## Calculated formation energy and mean nearest-neighbour distance of crystals of two elements

Calculated values of formation energy and mean nearest-neighbour distance are given below for 12 crystals of two elements. All calculations were performed with PW91 in VASP 6.6.1.

| crystal | formation energy (eV/atom) | mean nearest-neighbour distance (Å) |
|---|---|---|
| TiB (Pnma) | -0.83 | 2.083 |
| Ni2As (P-62m) | -0.23 | 2.365 |
| AlNi (Cmcm) | -0.47 | 2.404 |
| PtAs2 (Pa-3) | -0.52 | 2.479 |
| GaCo (CsCl type) | -0.27 | 2.497 |
| Ni3Sn (Fm-3m) | -0.14 | 2.573 |
| Li2Pd (R3m) | -0.31 | 2.596 |
| GaRu (CsCl type) | -0.26 | 2.626 |
| Ti3W (P4/mmm) | 0.05 | 2.754 |
| W5Mo (Cmmm) | 0.00 | 2.756 |
| IrMo (R-3m) | -0.13 | 2.767 |
| Li2Mg (cubic Laves) | -0.01 | 2.927 |

Where the formation energy is higher, the mean nearest-neighbour distance is usually larger too. One exception is given by Ni2As and Li2Pd, with values of formation energy of -0.23 eV/atom and -0.31 eV/atom and values of mean nearest-neighbour distance of 2.365 Å and 2.596 Å. Here the crystal with the higher formation energy, Ni2As, has the smaller mean nearest-neighbour distance.

Another exception is found for Ni3Sn and GaRu. Although Ni3Sn has the higher formation energy (-0.14 eV/atom against -0.26 eV/atom), its mean nearest-neighbour distance of 2.573 Å is smaller than that of GaRu (2.626 Å). The mean nearest-neighbour distance ranges from 2.083 Å for TiB to 2.927 Å for Li2Mg.